This page collects the calculated minimum optical phonon frequency, shear modulus and volume per atom of 9 crystals that contain antimony, obtained with PET-OMat-S in UPET 0.3.1.

```
crystal,structure,min. optical phonon at Γ (cm⁻¹),shear modulus (GPa),volume per atom (Å³)
Al4Sb3As,P-43m,66.83,30.1,28.5
Al2GaSbAs2,P3m1,48.53,32.8,25.8
In3SbP2,I-4m2,45.12,24.0,29.6
AlGa3SbAs3,P3m1,40.11,31.8,25.4
Al2Ga3Bi2Sb3,R3m,28.67,25.2,31.5
Al2In5Sb2P5,R3m,25.70,27.9,27.3
AlGa2In3Sb6,P3m1,23.18,21.1,33.3
AlIn5Sb3As3,P3m1,23.14,20.4,31.9
Li2VSbO6,P4/m,-451.76,98.7,10.7
```

Where the shear modulus is higher, the volume per atom is usually smaller. Not all crystals follow this. Al4Sb3As has a higher shear modulus than Al2In5Sb2P5 (30.1 GPa against 27.9 GPa) but a larger volume per atom (28.5 Å³ against 27.3 Å³). At 33.3 Å³, the volume per atom of AlGa2In3Sb6 is the largest in the table. At 10.7 Å³, that of Li2VSbO6 is the smallest.

In this table a negative frequency denotes an imaginary mode. Its presence means the structure is unstable as given.